# Debye temperatures of crystals of three elements

This memo covers 12 crystals of three elements. Their Debye temperatures come from PET-OMat-S calculations run in UPET 0.3.1 and are given in the table that follows. The mean atomic mass in the table is not a calculated result. It follows directly from the formula.

```
crystal           mean atomic mass (u)  elastic Debye temperature (K)
Pd4Se3S5 (R3)                     68.6                            178
Cu2AuSn (P4/mmm)                 110.7                            177
HfMoO4 (P2_1)                     56.4                            509
CoNiPd2 (Cmmm)                    82.6                            378
Nb2CrSi6 (C222)                   45.1                            649
ZnHg2Te3 (C2)                    141.6                            122
TiAlAg2 (P4/mmm)                  72.6                            269
Co4Cu5Pt3 (Pmm2)                  94.9                            307
Fe6Co5Ni (Cmmm)                   57.4                            394
Co4NiCu5 (Cm)                     61.2                            387
FeCoNi2 (Pmm2)                    58.0                            446
Cu2SO (R-3m)                      43.8                            385
```

The Debye temperature spans a range from 122 K for ZnHg2Te3 up to 649 K for Nb2CrSi6. The table shows an inverse tendency between Debye temperature and mean atomic mass. A higher Debye temperature mostly comes with a lower mean atomic mass. FeCoNi2 and Cu2SO go against this tendency. The Debye temperature of FeCoNi2 (446 K) is higher than that of Cu2SO (385 K), yet its mean atomic mass (58.0 u) is higher than the mean atomic mass of Cu2SO (43.8 u). Compare Pd4Se3S5 (Debye temperature 178 K) with Cu2AuSn (Debye temperature 177 K). The Debye temperature is nearly the same, yet the mean atomic mass is 68.6 u in one case and 110.7 u in the other.